The following table gives electron affinity, band gap, surface energy and ionisation energy for each of 9 films that contain indium, as calculated at the PBE level in PySCF 2.15.1.

| crystal | crystal structure | film | electron affinity (eV) | band gap (eV) | surface energy (J/m²) | ionisation energy (eV) |
|---|---|---|---|---|---|---|
| InAs(11-20) | wurtzite | 4.4 Å | 3.4 | 1.831 | 0.3 | 5.20 |
| GaInSbAs(11-20) | P3m1 | 4.4 Å | 3.6 | 1.495 | 0.2 | 5.13 |
| AlInBiSb(11-20) | R3m | 9.2 Å | 3.8 | 0.672 | 0.4 | 4.46 |
| AlInP2(11-20) | R3m | 4.1 Å | 3.8 | 2.157 | 0.6 | 6.00 |
| AlIn2Sb2As(11-20) | P3m1 | 9.0 Å | 3.9 | 0.874 | 0.4 | 4.76 |
| In2SbAs(11-20) | R3m | 9.1 Å | 4.0 | 0.686 | 0.4 | 4.65 |
| In3AsP2(100) | I-4m2 | 8.5 Å | 4.1 | 1.028 | 0.5 | 5.13 |
| In2AsP(11-20) | P3m1 | 10.7 Å | 4.2 | 0.960 | 0.4 | 5.17 |
| AlIn2As3(100) | I-4m2 | 6.4 Å | 4.5 | 0.386 | 0.6 | 4.88 |

Among these crystals, AlInP2(11-20) has the largest band gap (2.157 eV), while AlIn2As3(100) has the smallest (0.386 eV). There is a general tendency for the band gap to be larger in crystals whose ionisation energy is higher. An exception is found in AlIn2As3(100) and In2SbAs(11-20). The ionisation energy is 4.88 eV for AlIn2As3(100) and 4.65 eV for In2SbAs(11-20), so AlIn2As3(100) has the higher ionisation energy, while its band gap, 0.386 eV, is smaller than that of In2SbAs(11-20), 0.686 eV.